Each of the 10 crystals of four elements in the table was calculated with PBEsol using VASP, and the columns give their density of states near the Fermi level, density and volume per atom.

```
crystal             DOS within 0.2 eV of the Fermi level (states/eV per atom)  density (g/cm³)  volume per atom (Å³)
HfTi3NbN5 (I4mm)                                                          0.4             8.02                 10.05
TiTaCo2Ru2 (Imm2)                                                         1.2            11.28                 13.47
ZnAu2SnO4 (P-3m1)                                                         0.6             9.60                 13.88
VPd2Pt2Ge (Pmmm)                                                          0.8            12.72                 15.81
Mg2CuAuSi2 (F222)                                                         0.4             6.21                 16.28
CuAg3Pd2Sn2 (Pm)                                                          0.4            10.52                 16.52
NiAg2PdSn4 (P-3m1)                                                        0.4             8.82                 20.14
La2ZnSi3Ge3 (Amm2)                                                        0.3             5.79                 20.56
Th2BiIO2 (P4mm)                                                           0.1            10.48                 21.98
Al2GaBSb4 (P3m1)                                                          0.1             4.92                 26.21
```

The volume per atom ranges from 10.05 Å³ for HfTi3NbN5 to 26.21 Å³ for Al2GaBSb4. If the crystals are compared in pairs, the one with the higher density of states near the Fermi level mostly has the smaller volume per atom. VPd2Pt2Ge and HfTi3NbN5 show that the rule can fail. The density of states near the Fermi level is higher for VPd2Pt2Ge (0.8 states/eV per atom) than for HfTi3NbN5 (0.4 states/eV per atom), whereas the volume per atom is larger for VPd2Pt2Ge (15.81 Å³) than for HfTi3NbN5 (10.05 Å³).